**Crystals of space group Imm2: mean nearest-neighbour distance and density**

The table lists the mean nearest-neighbour distance and density of 7 crystals of space group Imm2, calculated with PBE in Quantum ESPRESSO.

| crystal | mean nearest-neighbour distance (Å) | density (g/cm³) |
|---|---|---|
| PdPtCl8 | 2.326 | 4.0 |
| YAl2InO6 | 1.964 | 5.7 |
| YSc2In2N5 | 2.290 | 6.2 |
| Hf2CoNi2Si4 | 2.404 | 7.6 |
| TaNbAsP | 2.562 | 9.4 |
| HfTiTaN3 | 2.177 | 11.6 |
| MnCrSe2 | 2.630 | 5.9 |

Within this set, the mean nearest-neighbour distance shows no consistent dependence on the density. Among the crystals listed, HfTiTaN3 has the highest density (11.6 g/cm³) and PdPtCl8 the lowest (4.0 g/cm³). Calculations of this kind do not establish whether all of these crystals can be made, and some of them exist only on paper.